The table below lists formation energy, effective electron mass, band gap and volume per atom for 10 crystals of space group R-3m that contain oxygen. All values are calculated, using PBEsol in VASP. Band gaps from PBEsol are usually smaller than measured ones.

```
crystal,formation energy (eV/atom),electron mass (mₑ),band gap (eV),volume per atom (Å³)
Ba2SrP2O8,-3.0068,0.8,5.491,13.9
K2MgC2O6,-1.9888,1.1,4.015,12.0
KLaO2,-2.7264,0.8,3.749,18.2
Zr3HfO8,-3.5463,0.8,3.373,10.8
Y4Hf3TiO14,-3.6274,1.1,2.929,12.4
Mg5Cd2O7,-2.2831,0.3,2.161,10.4
GeSnO4,-1.4120,0.3,2.010,24.6
Ti3Cd2O8,-2.4381,0.5,1.735,12.6
MgZn3Ge2O8,-1.8101,0.2,1.626,10.3
Ga2HgPb2O6,-1.0818,0.3,1.310,16.8
```

Ba2SrP2O8 has the largest band gap, at 5.491 eV. Ga2HgPb2O6 has the smallest, at 1.310 eV. If you sort by band gap, the effective electron mass mostly rises along with it. A larger band gap tends to mean a larger effective electron mass. It doesn't hold for every pair. Ba2SrP2O8 has a band gap of 5.491 eV and Y4Hf3TiO14 one of 2.929 eV. Still, the effective electron mass of Ba2SrP2O8 (0.8 mₑ) is smaller than that of Y4Hf3TiO14 (1.1 mₑ).